## Data set of electron affinity, minimum direct gap, surface energy and mean nearest-neighbour distance for films that contain indium

For 8 films that contain indium, the table reports the electron affinity, minimum direct gap, surface energy and mean nearest-neighbour distance. These are calculated values: VASP was used with PBEsol throughout.

| crystal | crystal structure | film | electron affinity (eV) | minimum direct gap (eV) | surface energy (J/m²) | mean nearest-neighbour distance (Å) |
|---|---|---|---|---|---|---|
| GaInSbN(11-20) | P3m1 | 7.8 Å | 4.370 | 0.35 | 0.222 | 2.13 |
| GaInAs2(100) | Pmn2_1 | 16.5 Å | 4.230 | 0.66 | 0.486 | 2.49 |
| InAs(110) | zinc blende | 6.6 Å | 4.562 | 0.86 | 0.583 | 2.63 |
| GaInSbP(11-20) | R3m | 8.4 Å | 3.998 | 0.95 | 0.324 | 2.50 |
| Sc3In2N5(010) | Immm | 4.5 Å | 2.578 | 1.43 | 1.066 | 2.18 |
| In5As4P(100) | I-4m2 | 4.3 Å | 3.651 | 1.48 | 0.477 | 2.56 |
| LiInO2(110) | I4_1/amd | 6.1 Å | 3.857 | 1.70 | 1.427 | 1.95 |
| NaInS2(11-20) | R-3m | 7.6 Å | 3.415 | 2.28 | 0.479 | 2.56 |

- Of all crystals in the table, InAs(110) has the largest electron affinity (4.562 eV) and Sc3In2N5(010) the smallest (2.578 eV).
- Crystals with a larger minimum direct gap mostly have a smaller electron affinity, though not in every case.
- Compare LiInO2(110) with Sc3In2N5(010). Although LiInO2(110) has the larger minimum direct gap (1.70 eV, against 1.43 eV for Sc3In2N5(010)), its electron affinity of 3.857 eV is larger than the 2.578 eV of Sc3In2N5(010).
- If the table is split into the 3 crystals that contain gallium and the rest, the mean electron affinity is 4.199 eV for the first group and 3.613 eV for the second.